Crystals of space group P4/mmm that contain platinum: Fermi velocity, Young's modulus and elastic constant C13

Below are the Fermi velocity, Young's modulus and elastic constant C13 of 7 crystals of space group P4/mmm that contain platinum. The values come from PBEsol calculations done in GPAW, not from measurement.

| crystal | mean Fermi velocity (×10⁵ m/s) | Young's modulus (GPa) | C13 (GPa) |
|---|---|---|---|
| PtWMo2 | 6.011 | 342 | 247.10 |
| Al2PtRu | 7.540 | 283 | 163.90 |
| Ta2PtW | 3.989 | 233 | 236.17 |
| Al2PtW | 6.310 | 225 | 179.13 |
| MnPt | 4.813 | 202 | 161.86 |
| InCuPt2 | 6.136 | 187 | 167.29 |
| Al2Pt | 8.051 | 125 | 123.70 |

The Young's modulus and the elastic constant C13 broadly follow each other in this table: where one is higher, the other is mostly higher. An example that does not fit is Al2PtRu, whose Young's modulus (283 GPa) is higher than that of Al2PtW (225 GPa), although its elastic constant C13 (163.90 GPa) is lower than that of Al2PtW (179.13 GPa). If we take only the 3 crystals that contain tungsten, the mean Young's modulus is 267 GPa, compared with 199 GPa for the remaining ones.